Densities of states near the Fermi level of crystals that contain silicon

optB88-vdW calculations performed in CP2K 2026.2 provide the densities of states near the Fermi level of the 13 crystals that contain silicon collected here. All values refer to crystal structures that had been relaxed with PBE in an earlier step. The mean atomic mass listed in the table is obtained from the formula and does not depend on the calculations.

```
crystal   structure  DOS within 0.2 eV of the Fermi level (states/eV per atom)  mean atomic mass (u)
Pt2SiGe      Pmc2_1                                                      0.252                   123
NiPtSi2      Pmn2_1                                                      0.269                    77
Ta2NbSi6       C222                                                      0.343                    69
PdSi          P2_13                                                      0.325                    67
ZrTiSi2      Pmn2_1                                                      0.305                    49
ZrTiSi2      Pmc2_1                                                      0.310                    49
ZrTi3Si4         Pm                                                      0.320                    43
ZrTiSi4        F222                                                      0.364                    42
TiSi           Pnma                                                      0.318                    38
NbSiC2       P6_3mc                                                      0.426                    36
NbSiC2         P3m1                                                      0.253                    36
NbSiC2          R3m                                                      0.480                    36
Si2GeC         P3m1                                                      0.226                    35
```

Neither a rising nor a falling trend of the density of states near the Fermi level with the mean atomic mass can be identified in these data. The density of states near the Fermi level ranges from 0.226 states/eV per atom for Si2GeC to 0.480 states/eV per atom for NbSiC2 (R3m).